Crystals of space group P4/mmm compared by density, formation energy and mean nearest-neighbour distance

We calculated the density, formation energy and mean nearest-neighbour distance for 14 crystals of space group P4/mmm, using MACE-MPA-0 in MACE, and collected the results in the table that follows.

| crystal | density (g/cm³) | formation energy (eV/atom) | mean nearest-neighbour distance (Å) |
|---|---|---|---|
| V3Hg8Pd | 12.98 | 0.2796 | 2.987 |
| FeAuIr6 | 20.03 | 0.1739 | 2.694 |
| Ti3W | 8.14 | 0.0504 | 2.747 |
| CuAu | 14.32 | -0.0473 | 2.724 |
| Ta4Co2WMo | 14.90 | -0.1077 | 2.724 |
| MnGa | 7.49 | -0.1585 | 2.659 |
| TaNbCo6 | 10.69 | -0.1966 | 2.581 |
| ZnNi | 8.51 | -0.2454 | 2.527 |
| Hf2Co4SiGe | 10.73 | -0.3751 | 2.525 |
| HfRuSn2O6 | 7.51 | -1.7881 | 2.168 |
| ZrHfZn2O6 | 5.95 | -2.0983 | 2.162 |
| Ba2SrSn3O9 | 6.63 | -2.3326 | 2.244 |
| Ca2TaRuO6 | 5.96 | -2.5012 | 2.106 |
| SrZrSeO2 | 4.94 | -2.5856 | 2.412 |

Of all the crystals here, the mean nearest-neighbour distance is largest for V3Hg8Pd (2.987 Å) and smallest for Ca2TaRuO6 (2.106 Å). There is a tendency here: where the mean nearest-neighbour distance is larger, the formation energy is usually higher too. An exception is SrZrSeO2: its mean nearest-neighbour distance is larger than that of ZrHfZn2O6 (2.412 Å against 2.162 Å), yet its formation energy is lower (-2.5856 eV/atom against -2.0983 eV/atom).